## Films that contain silicon: band gap and ionisation energy

We report calculated band gap and ionisation energy for 6 films that contain silicon. Calculations used rev-vdW-DF2 in CP2K 2026.2. Crystal structures were relaxed beforehand with PBEsol.

```
crystal          crystal structure              film  band gap (eV)  ionisation energy (eV)
Si3N4(0001)                 P6_3/m             4.4 Å           1.24                   5.973
SiGe3Sn2(11-20)               P3m1   6.3 Å, H-capped           1.23                   4.833
SiC(10-10)                wurtzite  13.3 Å, H-capped           2.73                   5.120
Y2Si2O7(010)                P2_1/c            16.2 Å           4.13                   6.788
MgSiN2(110)                  I-42d             6.5 Å           2.29                   5.494
SiO2(001)                 P4_12_12             5.3 Å           3.64                   7.973
```

Y2Si2O7(010) has the largest band gap in the table (4.13 eV), and SiGe3Sn2(11-20) has the smallest band gap (1.23 eV). A higher ionisation energy is mostly accompanied by a larger band gap. Compared with SiC(10-10), Si3N4(0001) has a higher ionisation energy (5.973 eV against 5.120 eV), while its band gap is smaller (1.24 eV against 2.73 eV).